This table contains 7 crystals of space group P2_13 that contain sulfur. Their lattice parameter a and Young's modulus were not taken from experiment but calculated with PET-OMAD-S in UPET 0.3.1.

| crystal | a (Å) | Young's modulus (GPa) |
|---|---|---|
| SnSO | 5.718 | 74 |
| ZrSO | 5.673 | 138 |
| TiSO | 5.368 | 148 |
| CoAsS | 5.503 | 251 |
| IrSbS | 6.025 | 218 |
| NiAsS | 5.617 | 165 |
| NiSbS | 5.860 | 148 |

Among the listed crystals, the lattice parameter a of IrSbS is largest and that of TiSO is smallest, with 6.025 Å and 5.368 Å respectively. When the crystals are ordered by Young's modulus, the values of the lattice parameter a show no clear trend.